### Calculated formation energies of crystals of four elements

In the table, 9 crystals of four elements are listed together with their formation energies, obtained from LDA calculations performed in VASP. The column of mean atomic mass is given for reference and follows from the formula alone.

```
crystal            formation energy (eV/atom)  mean atomic mass (u)
GeBiSbSe4 (R3m)                         -0.08                 102.8
AlGa2InAs4 (Cm)                         -0.30                  72.6
LuNi2B2C (I4/mmm)                       -0.56                  54.3
Na2Bi2SeS3 (Imm2)                       -0.79                  79.9
ZrHfAs3Se (P4mm)                        -0.99                  95.6
Ti3W3C2N4 (P3m1)                        -1.03                  64.6
HfNb2VN4 (P2/m)                         -1.59                  58.9
Li3Ni2SbO6 (C2/m)                       -1.75                  29.7
YScAlN3 (Imm2)                          -1.80                  33.8
```

The lowest formation energy was calculated for YScAlN3, -1.80 eV/atom, whereas GeBiSbSe4 reaches the highest formation energy in the set, -0.08 eV/atom. When the crystals are compared in pairs, the one with the higher mean atomic mass usually also has the higher formation energy. Compare ZrHfAs3Se and AlGa2InAs4: the mean atomic mass is higher for ZrHfAs3Se (95.6 u against 72.6 u), whereas the formation energy of ZrHfAs3Se is lower (-0.99 eV/atom against -0.30 eV/atom). This does not follow the tendency. For the subset of 3 crystals that contain nitrogen, the average formation energy amounts to -1.47 eV/atom, whereas the other crystals average -0.74 eV/atom.